**Computed distance to the site's neighbours and change in volume per atom of point defects in crystals that contain strontium**

This table gives calculated values of the distance to the site's neighbours and change in volume per atom for 18 point defects in crystals that contain strontium. The calculations used PET-MAD-S 1.6 and were carried out in UPET.

| crystal | crystal structure | defect | mean distance to neighbours (Å) | change in volume (%) |
|---|---|---|---|---|
| SrMg2 | P6_3/mmc | 25% Zr | 3.633 | -10.85 |
| SrPtSi | P2_13 | 12.5% Ca | 3.628 | -0.87 |
| SrCd | CsCl type | Ca-doped, cell of 32 atoms | 3.407 | -0.93 |
| Sr2ZnBi2 | Ibam | 12.5% La | 3.357 | -1.08 |
| Sr5Si2Se | P4/mmm | 10% La | 3.133 | 2.35 |
| SrAg4SbAs | R3m | Ge-doped, cell of 28 atoms | 2.704 | -0.16 |
| Sr6GaN5 | P6_3/mcm | Ba-doped, cell of 24 atoms | 2.679 | 1.47 |
| BaSrIn2O5 | Cc | La-doped, cell of 36 atoms | 2.646 | -0.74 |
| SrAuSi3 | I4mm | Ge-doped, cell of 25 atoms | 2.631 | 0.96 |
| SrPd2Ge2 | I4/mmm | 10% As | 2.591 | -0.03 |
| Ba3SrSi8 | C2/m | Ge-doped, cell of 36 atoms | 2.494 | 0.46 |
| SrFe2As2 | I4/mmm | 10% Sn | 2.482 | 1.34 |
| Sr2Al2GaGe | Pmm2 | Zn-doped, cell of 24 atoms | 2.462 | -0.01 |
| Sr2Cu3O5 | Cmmm | Ag-doped, cell of 40 atoms | 2.141 | 1.37 |
| Sr2ZrTiO6 | I4/m | Sc-doped, cell of 40 atoms | 2.075 | 1.52 |
| BaSr2Ti3O9 | P-3m1 | Hf-doped, cell of 30 atoms | 2.056 | 2.59 |
| SrTi2PbO6 | I4mm | Hf-doped, cell of 30 atoms | 2.032 | 2.49 |
| SrTiO3 | cubic perovskite | Ta-doped, cell of 40 atoms | 1.966 | 1.40 |

The change in volume per atom and the distance to the site's neighbours vary largely in opposite directions: a larger change in volume per atom usually coincides with a smaller distance to the site's neighbours. One deviation concerns Sr5Si2Se with 10% La and Zn-doped Sr2Al2GaGe. The change in volume per atom is larger for Sr5Si2Se with 10% La, at 2.35 % against -0.01 %, but the distance to the site's neighbours of Sr5Si2Se with 10% La, 3.133 Å, is larger than that of Zn-doped Sr2Al2GaGe, 2.462 Å. The largest change in volume per atom in the table belongs to Hf-doped BaSr2Ti3O9, with 2.59 %. The smallest change in volume per atom is that of SrMg2 with 25% Zr, with -10.85 %.